**Crystals that contain sulfur: densities of states near the Fermi level**

Using PBE in CP2K, we obtain the densities of states near the Fermi level of 7 crystals that contain sulfur. The table below lists the results. We use crystal structures that were relaxed beforehand with PBE+D3(BJ). We take the mean atomic mass directly from the formula rather than from the calculations.

```
crystal	structure	mean atomic mass (u)	DOS within 0.2 eV of the Fermi level (states/eV per atom)
ScNbS4	P2/m	44	0.133
NbS2	R3m	52	0.866
Nb2Se3S	P3m1	76	0.908
NbTeS	P-6m2	84	1.126
ReSnSe2S2	P3m1	88	0.482
TaPtSe2S2	P-3m1	100	0.337
PtWTe2S2	P-6m2	116	0.551
```

We find no clear connection between the density of states near the Fermi level and the mean atomic mass of these crystals. The mean density of states near the Fermi level is 0.758 states/eV per atom among the 4 crystals that contain niobium and 0.457 states/eV per atom among the others. The density of states near the Fermi level is highest for NbTeS, at 1.126 states/eV per atom, and lowest for ScNbS4, at 0.133 states/eV per atom.